## Mean nearest-neighbour distance and band gap across a set of sheets that contain germanium

Each row of the table belongs to one of 9 sheets that contain germanium and gives mean nearest-neighbour distance and band gap, calculated with PBEsol in SIESTA 5.4.2.

| crystal | mean nearest-neighbour distance (Å) | band gap (eV) |
|---|---|---|
| GeSnBi4Se8 | 2.841 | 0.000 |
| ZrGeBi2Br2 | 2.828 | 0.000 |
| Ge2SeS3 | 2.447 | 0.168 |
| GeBi2Te3Se | 2.967 | 0.213 |
| GeSnSe4 | 2.626 | 0.256 |
| GeBiSbSe4 | 2.835 | 0.733 |
| GeBiSbTe3Se | 2.969 | 0.785 |
| GeBiSbTe2Se2 | 2.905 | 0.908 |
| MgGe3O4 | 2.025 | 2.135 |

Here, knowing the band gap of a crystal says little about its mean nearest-neighbour distance.